Table: maximum gap near the Fermi level, substitution energy, change in volume per atom and distance to the site's neighbours for point defects in crystals that contain boron

The following table gives the maximum gap near the Fermi level, substitution energy, change in volume per atom and distance to the site's neighbours of 8 point defects in crystals that contain boron. Every value in it was calculated with PBEsol in VASP.

| crystal | crystal structure | defect | max. gap near the Fermi level (eV) | substitution energy (eV) | change in volume (%) | mean distance to neighbours (Å) |
|---|---|---|---|---|---|---|
| Al3BAs2P2 | P3m1 | Zn-doped, cell of 32 atoms | 0.323 | -0.86 | 2.420 | 2.30 |
| GaBP2 | P3m1 | Si-doped, cell of 36 atoms | 0.412 | 0.60 | -0.761 | 2.22 |
| AlB2Sb2As | P3m1 | Bi-doped, cell of 24 atoms | 0.469 | 0.78 | 1.000 | 2.37 |
| B3AsP2 | Imm2 | Sn-doped, cell of 30 atoms | 0.784 | 2.27 | 1.685 | 2.20 |
| AlBN2 | Pm | S-doped, cell of 32 atoms | 1.381 | 1.66 | 6.940 | 1.96 |
| GaB2N3 | Imm2 | S-doped, cell of 30 atoms | 1.997 | 4.42 | 4.928 | 1.93 |
| LiBO2 | P2_1/c | N-doped, cell of 32 atoms | 3.275 | 5.34 | 2.033 | 1.39 |
| BN | zinc blende | O-doped, cell of 54 atoms | 4.166 | 2.06 | 0.341 | 1.65 |

As a rough rule, the larger the distance to the site's neighbours, the smaller the maximum gap near the Fermi level, with some exceptions. I would point to Bi-doped AlB2Sb2As and Zn-doped Al3BAs2P2 as a case that goes against this. Although Bi-doped AlB2Sb2As has the larger distance to the site's neighbours (2.37 Å, compared with 2.30 Å), its maximum gap near the Fermi level (0.469 eV) is larger than that of Zn-doped Al3BAs2P2 (0.323 eV). Of the crystals in the table, O-doped BN has the largest maximum gap near the Fermi level (4.166 eV) and Zn-doped Al3BAs2P2 the smallest (0.323 eV). The mean maximum gap near the Fermi level is 0.506 eV for the 3 crystals that contain phosphorus and 2.258 eV for all others.